The minimum direct gaps of 8 crystals that contain hafnium were calculated with WC in FLEUR MaX-R8.1 and are gathered in the table that follows. Atomic positions and cells were taken from a prior relaxation with PBE. Mean atomic masses are listed for reference. They follow from the formulas rather than from the calculations.

```
crystal            minimum direct gap (eV)  mean atomic mass (u)
SrHfO3 (R3m)                          4.01                 62.82
Ba2HfO4 (I4/mmm)                      3.55                 73.88
HfSiO4 (I4_1/amd)                     5.64                 45.10
HfO2 (fluorite)                       3.63                 70.16
ZrHfO4 (Pmmn)                         4.14                 55.62
ZrHfO4 (Pc)                           3.79                 55.62
Hf3N4 (Fd-3m)                         0.99                 84.50
ZrHfO4 (I4_1/a)                       4.34                 55.62
```

There is a broad tendency for the mean atomic mass to move opposite to the minimum direct gap, so that a larger minimum direct gap mostly comes with a lower mean atomic mass. Among the crystals that break the pattern are SrHfO3 and ZrHfO4 (Pc), where a larger minimum direct gap for SrHfO3 (4.01 eV against 3.79 eV) goes with a higher mean atomic mass (62.82 u against 55.62 u). At 5.64 eV, the minimum direct gap of HfSiO4 is the largest listed, whereas that of Hf3N4, at 0.99 eV, is the smallest.